This memo reports surface energy, minimum direct gap and ionisation energy for 8 films that contain silicon. All values come from r2SCAN calculations in VASP.

| crystal | crystal structure | film | surface energy (J/m²) | minimum direct gap (eV) | ionisation energy (eV) |
|---|---|---|---|---|---|
| Al2SiGeO7(010) | Cm | 7.8 Å | 1.8 | 3.7 | 7.7 |
| GaSiO3(11-20) | P-31m | 9.4 Å | 1.3 | 3.9 | 7.7 |
| AlSiP3(001) | Pnma | 9.1 Å | 0.8 | 0.8 | 5.4 |
| SnSiO4(100) | Pmn2_1 | 7.4 Å | 1.7 | 1.1 | 6.7 |
| SiGeO4(010) | Cmmm | 6.1 Å | 1.0 | 3.2 | 8.3 |
| CdSiBi2(110) | I-42d | 11.5 Å | 0.4 | 0.5 | 4.4 |
| Rb2SiI5Br(100) | I4mm | 3.9 Å | 0.1 | 1.3 | 5.8 |
| Cs2SiF6(110) | Fm-3m | 6.3 Å | 0.2 | 7.4 | 8.1 |

- The ionisation energy ranges from 4.4 eV for CdSiBi2(110) up to 8.3 eV for SiGeO4(010).
- In general, where the ionisation energy is higher, the minimum direct gap is larger too.
- One exception is SiGeO4(010) compared with GaSiO3(11-20). Its ionisation energy is higher (8.3 eV against 7.7 eV), while its minimum direct gap is smaller (3.2 eV against 3.9 eV).
- The 4 crystals that contain oxygen have a mean ionisation energy of 7.6 eV, the others 5.9 eV.